Density, formation energy and mean nearest-neighbour distance of crystals of space group R3m

This table holds density, formation energy and mean nearest-neighbour distance for 12 crystals of space group R3m, each obtained from LDA calculations run in SIESTA 5.4.2. Whether every crystal here can actually be made is not settled by these calculations, and some are known only on paper.

```
crystal        density (g/cm³)  formation energy (eV/atom)  mean nearest-neighbour distance (Å)
ScBiO3                     7.3                      -2.703                                2.040
Al2Cd3O6                   6.1                      -2.175                                2.003
Sc4GaN5                    4.0                      -1.878                                2.035
TiWCN                     11.0                      -1.074                                2.106
TiRuCN                     7.5                      -0.737                                2.012
Mg2BiBr                    4.4                      -0.577                                2.780
ZnInPS                     4.5                      -0.444                                2.382
GaIn4N5                    6.9                      -0.398                                2.081
AlGaTl2Te2Se2              6.5                      -0.242                                2.636
AlIn4Sb5                   5.5                      -0.097                                2.756
SnPbAs2                    6.1                       0.116                                2.653
GeSn4C3                    6.5                       0.822                                2.236
```

A higher formation energy tends to go with a larger mean nearest-neighbour distance in this set. GeSn4C3 and Mg2BiBr go against this: GeSn4C3 has the higher formation energy (0.822 eV/atom against -0.577 eV/atom), yet its mean nearest-neighbour distance is smaller, 2.236 Å against 2.780 Å.